**Crystals that contain tantalum: densities of states near the Fermi level**

We now look at 7 crystals that contain tantalum. Their densities of states near the Fermi level, as given below, come from PBE calculations carried out in CP2K. All structures had first been relaxed with PBEsol, and the calculations were then done on those structures. The mean atomic mass is simply worked out from the formula, so it is not a result of the calculations.

<table>
<tr><th>crystal</th><th>structure</th><th>DOS within 0.2 eV of the Fermi level (states/eV per atom)</th><th>mean atomic mass (u)</th></tr>
<tr><td>TaNi2</td><td>I4/mmm</td><td>0.432</td><td>99.4</td></tr>
<tr><td>Ta2WMoP4</td><td>P3m1</td><td>0.406</td><td>95.7</td></tr>
<tr><td>TaVN</td><td>P4/nmm</td><td>0.407</td><td>82.0</td></tr>
<tr><td>TiTa3C4</td><td>I4/mmm</td><td>0.299</td><td>79.8</td></tr>
<tr><td>TaVC2</td><td>R-3m</td><td>0.394</td><td>64.0</td></tr>
<tr><td>TiTaC2</td><td>P4/mmm</td><td>0.291</td><td>63.2</td></tr>
<tr><td>Ti2TaVSi4</td><td>Pmmm</td><td>0.574</td><td>55.0</td></tr>
</table>

The density of states near the Fermi level does not follow the mean atomic mass in any clear way across this table. The mean density of states near the Fermi level is 0.328 states/eV per atom among the 3 crystals that contain carbon and 0.455 states/eV per atom among the rest. The highest density of states near the Fermi level in the table belongs to Ti2TaVSi4 (0.574 states/eV per atom). The lowest density of states near the Fermi level belongs to TiTaC2 (0.291 states/eV per atom).